Here we have 12 crystals of space group I-4m2. Their band gap and mean nearest-neighbour distance were computed with PBE, using the unnamed code. The mean atomic mass in the table is not a calculated result: it follows directly from the chemical formula.

| crystal | band gap (eV) | mean atomic mass (u) | mean nearest-neighbour distance (Å) |
|---|---|---|---|
| GaIn5Pt3 | 0.000 | 137 | 2.76 |
| Ga2PbTe4 | 0.000 | 122 | 2.79 |
| InGeBiSe4 | 0.000 | 102 | 2.83 |
| La2Ga5In5Co | 0.000 | 97 | 2.78 |
| Cd3TeS2 | 0.500 | 88 | 2.63 |
| InP | 0.398 | 73 | 2.58 |
| RbCa2AsSe | 0.330 | 64 | 2.93 |
| NaLaTa2O7 | 2.338 | 58 | 2.05 |
| LuNbGe2O8 | 2.896 | 45 | 1.83 |
| LuNbSi2O8 | 2.709 | 38 | 1.73 |
| Ca2CrWO8 | 2.801 | 37 | 1.84 |
| HfTiSi2O8 | 2.517 | 34 | 1.71 |

The 5 crystals that contain oxygen have a mean band gap of 2.652 eV, and the others one of 0.175 eV. If you compare crystals two at a time, the one with the larger band gap mostly has the lower mean atomic mass. The tendency does not hold for LuNbGe2O8 and HfTiSi2O8. The band gap is 2.896 eV for LuNbGe2O8 and 2.517 eV for HfTiSi2O8, while the mean atomic mass is 45 u and 34 u respectively, so the mean atomic mass of LuNbGe2O8 is higher.